We calculate the electron affinity, band gap and ionisation energy of 9 films with (110) faces with PBE+D3(BJ), using SIESTA, and collect the results in the table below. You start from structures that were already relaxed with PBEsol.

\begin{tabular}{lrrrrr}
\hline
crystal & crystal structure & film & electron affinity (eV) & band gap (eV) & ionisation energy (eV) \\
\hline
In5Sb3P2(110) & – & 12 Å, P at the surface & 4.24 & 0.399 & 4.640 \\
GaAlN2(110) & P4/mmm & 12.4 Å & 3.40 & 0.908 & 4.311 \\
InSb(110) & – & 12 Å, Sb at the surface & 3.70 & 0.697 & 4.395 \\
MgCdSe2(110) & I-42d & 6.4 Å & 3.58 & 2.294 & 5.870 \\
KNaSe(110) & half-Heusler & 7.7 Å & 1.69 & 1.905 & 3.592 \\
C(110) & diamond & 3.8 Å, H-capped & 0.32 & 3.658 & 3.983 \\
In5Sb3As2(110) & – & 12 Å, As at the surface & 4.00 & 0.550 & 4.549 \\
In5Bi2Sb3(110) & – & 12 Å, Bi at the surface & 3.38 & 0.599 & 3.980 \\
In2AsP(110) & I-42d & 8.5 Å & 3.76 & 1.245 & 5.000 \\
\hline
\end{tabular}

You can see a tendency for the ionisation energy to be higher where the electron affinity is larger. In5Sb3As2(110) does not fit this tendency: its electron affinity is larger than that of MgCdSe2(110) (4.00 eV against 3.58 eV), yet its ionisation energy is lower, 4.549 eV against 5.870 eV. The ionisation energy is highest for MgCdSe2(110), at 5.870 eV, and lowest for KNaSe(110), at 3.592 eV.